The table lists the longitudinal speed of sound, elastic constant C33, shear modulus and density of 18 crystals of space group P4/mmm that contain phosphorus, all calculated with MACE-MPA-0 in MACE.

| crystal | longitudinal speed of sound (km/s) | C33 (GPa) | shear modulus (GPa) | density (g/cm³) |
|---|---|---|---|---|
| Sc2PN | 8.25 | 319.1 | 86.5 | 3.633 |
| Ca2SnPBr3 | 3.80 | 69.6 | 15.6 | 3.684 |
| MgZr2P3Cl | 6.53 | 228.9 | 56.2 | 3.904 |
| CaMgZr2P4 | 6.45 | 214.5 | 54.1 | 3.914 |
| Mg2SnPBr3 | 3.91 | 54.8 | 19.2 | 3.971 |
| SrCa2BiP | 3.09 | 61.6 | 7.8 | 4.194 |
| Y2PN | 6.53 | 235.3 | 73.1 | 4.861 |
| Ba2SrBiP | 3.10 | 61.5 | 13.4 | 4.956 |
| Mg4PbBi2P2 | 3.43 | 53.4 | 13.2 | 5.047 |
| Cs2AuPI6 | 2.40 | 15.6 | 9.4 | 5.189 |
| Zr2PC | 7.08 | 369.1 | 106.1 | 5.899 |
| YPbPTe | 3.67 | 129.8 | 25.3 | 6.526 |
| BaTaPO2 | 5.28 | 245.2 | 61.2 | 7.184 |
| GaNi5P | 5.84 | 248.0 | 71.8 | 8.011 |
| Lu2PN | 5.23 | 279.0 | 89.8 | 9.340 |
| GaPd5P | 4.80 | 218.5 | 57.3 | 9.906 |
| Zr2Ta2PC2N | 6.40 | 563.8 | 127.0 | 9.933 |
| GaAu5P | 2.69 | 110.7 | 7.1 | 14.109 |

Of the crystals in the table, Zr2Ta2PC2N has the highest shear modulus, at 127.0 GPa, and GaAu5P the lowest, at 7.1 GPa. On the whole, the shear modulus is higher where the elastic constant C33 is higher. GaAu5P and Mg2SnPBr3 do not fit the pattern. With 110.7 GPa, GaAu5P has a higher elastic constant C33 than Mg2SnPBr3 with 54.8 GPa, yet the shear modulus of GaAu5P (7.1 GPa) is lower than that of Mg2SnPBr3 (19.2 GPa). A mean shear modulus of 94.1 GPa is found for the 4 crystals that contain nitrogen, and of 37.0 GPa for the rest.